Values of mean nearest-neighbour distance, maximum atomic spin moment, formation energy and density for crystals of space group R-3m

This table gives calculated mean nearest-neighbour distance, maximum atomic spin moment, formation energy and density for 12 crystals of space group R-3m. The calculations used PBEsol and were run in VASP 6.6.1.

| crystal | mean nearest-neighbour distance (Å) | max. spin moment of an atom (μB) | formation energy (eV/atom) | density (g/cm³) |
|---|---|---|---|---|
| ErTaC2 | 2.2766 | 2.73 | -0.53 | 12.44 |
| CaMn4O8 | 1.9462 | 2.40 | -2.01 | 4.25 |
| LiCuO2 | 2.0219 | 0.86 | -1.10 | 4.97 |
| CoNi3Pd4 | 2.5910 | 1.98 | 0.08 | 10.78 |
| CuCrO2 | 1.8704 | 2.82 | -1.45 | 5.69 |
| Co3PtGeS2 | 2.2598 | 0.74 | -0.13 | 8.97 |
| LiVTe2 | 2.7871 | 2.05 | -0.50 | 5.76 |
| Co3Sn2 | 2.5519 | 0.45 | -0.07 | 9.36 |
| MnCuS2 | 2.1732 | 1.98 | -0.41 | 4.83 |
| TaCo2Ni | 2.4598 | 0.09 | -0.33 | 12.75 |
| AlCo4Ni2Pt | 2.3950 | 1.41 | -0.03 | 10.50 |
| Fe3Co | 2.4230 | 2.40 | 0.00 | 8.57 |

Crystals with a larger mean nearest-neighbour distance generally have a higher formation energy as well. Compared with AlCo4Ni2Pt, LiVTe2 has a larger mean nearest-neighbour distance (2.7871 Å versus 2.3950 Å) but a lower formation energy (-0.50 eV/atom versus -0.03 eV/atom), contrary to the general pattern. A mean formation energy of -1.52 eV/atom is found for the 3 crystals that contain oxygen, against -0.21 eV/atom for all others in the table.